Formation energy, mean nearest-neighbour distance and density of crystals of the CsCl type

The formation energy, mean nearest-neighbour distance and density of 10 crystals of the CsCl type follow. They were calculated with SevenNet 0.13.0, using SevenNet-l3i5. Unlike the other columns, the mean atomic mass follows from the formula.

```
crystal  formation energy (eV/atom)  mean atomic mass (u)  mean nearest-neighbour distance (Å)  density (g/cm³)
KI                           -1.539                  83.0                                3.759             3.37
RbI                          -1.564                 106.2                                3.882             3.92
CsI                          -1.626                 129.9                                4.046             4.23
LiAg                         -0.221                  57.4                                2.760             5.89
LuY                           0.072                 131.9                                3.433             7.03
TlI                          -0.740                 165.6                                3.698             7.06
LiBi                         -0.352                 108.0                                3.121             7.66
SiPb                          0.613                 117.6                                3.146             8.15
MnAg                          0.266                  81.4                                2.775             8.22
ZrRu                         -0.655                  96.1                                2.842             9.04
```

As a rule, the mean nearest-neighbour distance is smaller where the formation energy is higher. The rule is not strict. Not every pair fits. For LuY the formation energy is 0.072 eV/atom and the mean nearest-neighbour distance is 3.433 Å. For ZrRu they are -0.655 eV/atom and 2.842 Å. The mean nearest-neighbour distance of LuY is larger, although its formation energy is higher. Series: KI -1.539 eV/atom, RbI -1.564 eV/atom, CsI -1.626 eV/atom. One element is replaced by the next one down its group. Each time the formation energy drops.